Calculated maximum atomic spin moment and gap between filled and empty levels of point defects in crystals that contain fluorine

The table lists the maximum atomic spin moment and gap between filled and empty levels of 12 point defects in crystals that contain fluorine, calculated with HSE06@PBE in GPAW 26.7.0. The structures used here were first relaxed with PBEsol.

| crystal | crystal structure | defect | max. spin moment of an atom (μB) | gap between filled and empty levels (eV) |
|---|---|---|---|---|
| LaOF | P4/nmm | F vacancy, cell of 23 atoms | 0.05 | 1.4 |
| ZrHfN2F2 | P-4m2 | F vacancy, cell of 23 atoms | 0.09 | 1.1 |
| RbSbF6 | R-3 | F vacancy, cell of 23 atoms | 0.25 | 2.0 |
| PbClF | Pmmn | F interstitial, −2% biaxial strain in the (100) plane, cell of 25 atoms | 0.26 | 0.8 |
| PbF2 | Immm | 6.25% O, +1.6% biaxial strain in the (110) plane | 0.29 | 0.8 |
| PbBrF | P4/nmm | Te-doped, cell of 24 atoms | 0.30 | 0.8 |
| CsAs4F13 | I-4 | F vacancy (site 2 of 4), cell of 35 atoms | 0.34 | 2.7 |
| BaClF | P4/nmm | S-doped, cell of 24 atoms | 0.43 | 1.9 |
| MgF2 | P4_2/mnm | O-doped, −1% biaxial strain in the (001) plane, cell of 24 atoms | 0.51 | 4.3 |
| MgCdF4 | Cmmm | 6.25% O, +1.5% biaxial strain in the (010) plane | 0.52 | 3.6 |
| CdSnF6 | R-3 | Sn vacancy, +1.2% biaxial strain in the (0001) plane, cell of 31 atoms | 0.73 | 3.5 |
| LiNbF6 | R-3 | Ru-doped, cell of 32 atoms | 2.11 | 3.8 |

Mean gap between filled and empty levels: 0.8 eV for the 3 crystals that contain lead, 2.7 eV for the rest. In most cases, the maximum atomic spin moment is larger where the gap between filled and empty levels is larger. The F vacancy in LaOF runs against this: its gap between filled and empty levels is larger than that of the F interstitial in PbClF (1.4 eV against 0.8 eV), yet its maximum atomic spin moment is smaller (0.05 μB against 0.26 μB).